Calculated density and mean nearest-neighbour distance for crystals that contain molybdenum

Calculated density and mean nearest-neighbour distance for 12 crystals that contain molybdenum (PET-OMat-S, UPET 0.3.1). Mean atomic mass comes straight from the formula, not from the calculations.

| crystal | structure | density (g/cm³) | mean atomic mass (u) | mean nearest-neighbour distance (Å) |
|---|---|---|---|---|
| Ir9Mo | P-6m2 | 20.690 | 182.6 | 2.7203 |
| Ta3Nb4W2Mo | Amm2 | 13.053 | 137.8 | 2.7849 |
| Nb2NiWMo4 | P4/nmm | 10.627 | 101.5 | 2.7242 |
| ZrHfMo2N4 | C2 | 9.863 | 64.7 | 2.1800 |
| CoMo | CsCl type | 9.557 | 77.4 | 2.5952 |
| Ta2Mo2AsP3 | Cm | 9.529 | 90.2 | 2.5105 |
| Mo2C | CdI2 type | 8.970 | 68.0 | 2.1125 |
| HfMoP2 | P-3m1 | 8.656 | 84.1 | 2.5224 |
| Mo3Sb7 | Im-3m | 8.395 | 114.0 | 2.8405 |
| NbAl3Mo4 | P4/mmm | 7.275 | 69.7 | 2.6537 |
| ZrFe3Mo3Si6 | Cmm2 | 6.366 | 55.0 | 2.5104 |
| AlMoC2 | P-6m2 | 5.239 | 36.7 | 2.0187 |

The density broadly follows the mean atomic mass: a higher mean atomic mass usually comes with a higher density. Compare Mo3Sb7 with ZrHfMo2N4: Mo3Sb7 has the higher mean atomic mass (114.0 u against 64.7 u) but the lower density (8.395 g/cm³ against 9.863 g/cm³). Volume per atom: 22.6 Å³ for Mo3Sb7, 10.9 Å³ for ZrHfMo2N4. The extra room taken by each atom in Mo3Sb7 outweighs their greater mass, which makes it the less dense crystal.